## Results for crystals of space group Imm2 that contain nitrogen: band gap and lattice parameter a

For 6 crystals of space group Imm2 that contain nitrogen, we calculated the band gap and lattice parameter a with rSCAN, using VASP 6.6.1. The results are collected in the following table. Keep in mind that the mean atomic mass comes from the chemical formula, not from the calculations.

```
crystal     band gap (eV)  mean atomic mass (u)   a (Å)
P3N5                3.224                  20.4  2.6077
AlGa2N3             2.976                  34.7  3.1502
ScAlInN3            2.352                  38.1  3.1016
YAlInN3             1.843                  45.5  3.1855
Ga7As2P3N2          0.232                  54.2  3.7237
In7As2P3N2          0.000                  76.8  4.0420
```

Ordering the table by increasing mean atomic mass orders it by decreasing band gap, with no exceptions. Of all crystals here, In7As2P3N2 comes out with the smallest band gap, 0.000 eV. At the other end is P3N5, with 3.224 eV. Splitting the table helps here: the 3 crystals that contain phosphorus have an average band gap of 1.152 eV, the other crystals one of 2.390 eV.